Elastic constant C12, Young's modulus, formation energy and elastic constant C44 of crystals of space group I-4m2

I calculated the elastic constant C12, Young's modulus, formation energy and elastic constant C44 of 11 crystals of space group I-4m2 with PBE in VASP, and the table below lists the results.

| crystal | C12 (GPa) | Young's modulus (GPa) | formation energy (eV/atom) | C44 (GPa) |
|---|---|---|---|---|
| AlGa4Sb5 | 16 | 70.95 | -0.1591 | 35.7 |
| Si2Sn | 22 | 105.47 | 0.1510 | 52.0 |
| Mg2HgTe2Se | 23 | 36.55 | -0.7350 | 19.3 |
| AlIn2SbAs2 | 23 | 64.97 | -0.2323 | 32.0 |
| Ga3BiP2 | 26 | 79.49 | -0.1740 | 33.5 |
| ZnCd2Se3 | 26 | 47.62 | -0.6374 | 24.0 |
| MgCd4TeS4 | 30 | 44.48 | -0.7290 | 22.6 |
| AlB2N3 | 39 | 529.94 | -0.9915 | 241.0 |
| LuYV2O8 | 49 | 136.59 | -3.0661 | 45.2 |
| AlIn2N3 | 54 | 175.46 | -0.3360 | 93.7 |
| Ti3Pt3SiGe2 | 87 | 164.64 | -0.8942 | 82.9 |

I see a tendency for the elastic constant C12 to be lower where the formation energy is higher. I note AlIn2N3 as an exception. Against Mg2HgTe2Se, it has the higher formation energy (-0.3360 eV/atom against -0.7350 eV/atom), while its elastic constant C12 is higher (54 GPa against 23 GPa). Ti3Pt3SiGe2 and LuYV2O8 also go against the trend. Ti3Pt3SiGe2 has the higher formation energy of the two (-0.8942 eV/atom against -3.0661 eV/atom), but its elastic constant C12 is higher than that of LuYV2O8 (87 GPa against 49 GPa). The formation energy runs from -3.0661 eV/atom for LuYV2O8 up to 0.1510 eV/atom for Si2Sn.